# Crystals that contain iodine compared by shear modulus and entropy at 298 K

Using UPET 0.3.1 with PET-OMAD-S, we calculated the shear modulus and entropy at 298 K of 13 crystals that contain iodine. Here are the numbers.

```json
[
  {"crystal": "TlI", "structure": "rock salt", "shear modulus (GPa)": 6.1, "entropy at 298 K (J/(K·mol of atoms))": 64.62},
  {"crystal": "CsRb2I3", "structure": "P-3m1", "shear modulus (GPa)": 7.6, "entropy at 298 K (J/(K·mol of atoms))": 60.28},
  {"crystal": "Rb3KI4", "structure": "Pm-3m", "shear modulus (GPa)": 4.9, "entropy at 298 K (J/(K·mol of atoms))": 59.11},
  {"crystal": "KNa3I4", "structure": "Pm-3m", "shear modulus (GPa)": 7.5, "entropy at 298 K (J/(K·mol of atoms))": 52.14},
  {"crystal": "Cu2HgI4", "structure": "P-42m", "shear modulus (GPa)": 9.2, "entropy at 298 K (J/(K·mol of atoms))": 51.06},
  {"crystal": "CuI", "structure": "wurtzite", "shear modulus (GPa)": 15.7, "entropy at 298 K (J/(K·mol of atoms))": 44.76},
  {"crystal": "Cu4IBr3", "structure": "P-43m", "shear modulus (GPa)": 12.7, "entropy at 298 K (J/(K·mol of atoms))": 44.71},
  {"crystal": "LiI", "structure": "wurtzite", "shear modulus (GPa)": 3.6, "entropy at 298 K (J/(K·mol of atoms))": 42.58},
  {"crystal": "LiI", "structure": "rock salt", "shear modulus (GPa)": 15.0, "entropy at 298 K (J/(K·mol of atoms))": 41.91},
  {"crystal": "Ca6AsP2I3", "structure": "C2/m", "shear modulus (GPa)": 20.4, "entropy at 298 K (J/(K·mol of atoms))": 38.18},
  {"crystal": "Ba2CuIO2", "structure": "R-3m", "shear modulus (GPa)": 13.1, "entropy at 298 K (J/(K·mol of atoms))": 37.89},
  {"crystal": "Ca2PI", "structure": "R-3m", "shear modulus (GPa)": 21.1, "entropy at 298 K (J/(K·mol of atoms))": 37.06},
  {"crystal": "LiIO3", "structure": "P6_3", "shear modulus (GPa)": 30.3, "entropy at 298 K (J/(K·mol of atoms))": 21.59}
]
```

For the shear modulus, the range runs from 3.6 GPa for LiI (wurtzite) up to 30.3 GPa for LiIO3. On the whole, the entropy at 298 K goes down as the shear modulus goes up: where the shear modulus is higher, the entropy at 298 K is mostly lower. For CsRb2I3 against LiI (wurtzite) it works the other way: the higher shear modulus belongs to CsRb2I3 (7.6 GPa against 3.6 GPa), but the entropy at 298 K of CsRb2I3 is higher (60.28 J/(K·mol of atoms) against 42.58 J/(K·mol of atoms)).